Calculated minimum direct gaps for crystals that contain oxygen

Values of minimum direct gaps for 9 crystals that contain oxygen. They were calculated in the unnamed plane-wave code with PBE0. Geometries were not relaxed here. They were taken from a relaxation with r2SCAN+rVV10. Mean atomic mass does not depend on the calculations. The formula fixes it.

| crystal | mean atomic mass (u) | minimum direct gap (eV) |
|---|---|---|
| TaPb2BiO6 (Pmm2) | 90 | 3.19 |
| TaSn2BiO6 (Pmm2) | 72 | 3.27 |
| Ga2Ge2O5 (P-3m1) | 41 | 2.25 |
| In2Ge2O5 (P-3m1) | 51 | 1.89 |
| Ca2TaBiO6 (Pmm2) | 57 | 3.72 |
| Y2Ge2O5 (P-3m1) | 45 | 2.26 |
| Sc2Ge2O5 (P-3m1) | 35 | 2.14 |
| CO2 (Cmce) | 15 | 9.83 |
| Sr2TaBiO6 (Pmm2) | 66 | 3.88 |

The mean atomic mass does not follow the minimum direct gap in any clear way in these data. The largest minimum direct gap is that of CO2, at 9.83 eV. The smallest minimum direct gap is that of In2Ge2O5, at 1.89 eV. Split the table by whether the crystals contain germanium. The 4 that do have a mean minimum direct gap of 2.13 eV. The others average 4.78 eV.